### Calculated minimum direct gap, density and mean nearest-neighbour distance of crystals that contain titanium

For 9 crystals that contain titanium, the minimum direct gap, density and mean nearest-neighbour distance were calculated with r2SCAN, using GPAW 26.7.0. The table collects the results. Mean atomic masses are given by the formula of each crystal and are not results of the calculations.

```
crystal             minimum direct gap (eV)  mean atomic mass (u)  density (g/cm³)  mean nearest-neighbour distance (Å)
TiZnCu2Se4 (I-42m)                     0.77                 69.53            5.250                                 2.42
TiGe2SnO6 (Fm-3m)                      2.20                 40.78            5.581                                 2.10
Ba2TiSnO6 (Amm2)                       3.28                 53.72            6.527                                 2.13
BaTiAl2O6 (P4/mmm)                     1.03                 33.52            5.364                                 1.99
TiSiO4 (Pmc2_1)                        4.25                 23.32            2.159                                 1.69
Cs4TiSe4 (P-43m)                       2.51                 99.49            4.005                                 2.96
BaNaTiNbO6 (F-43m)                     2.08                 39.71            5.260                                 2.15
KLaHfTiO6 (F-43m)                      2.86                 50.04            6.455                                 2.14
Sr2TiPbO6 (P4/mmm)                     1.55                 52.63            6.458                                 2.15
```

In general, the mean nearest-neighbour distance is larger where the mean atomic mass is higher, though not in every case. Compare Ba2TiSnO6 with BaNaTiNbO6: a higher mean atomic mass for Ba2TiSnO6 (53.72 u against 39.71 u) comes with a smaller mean nearest-neighbour distance (2.13 Å against 2.15 Å). The largest mean nearest-neighbour distance belongs to Cs4TiSe4 (2.96 Å), the smallest mean nearest-neighbour distance to TiSiO4 (1.69 Å). Calculations of this kind do not show whether all of these crystals can be made. Some of them exist only on paper.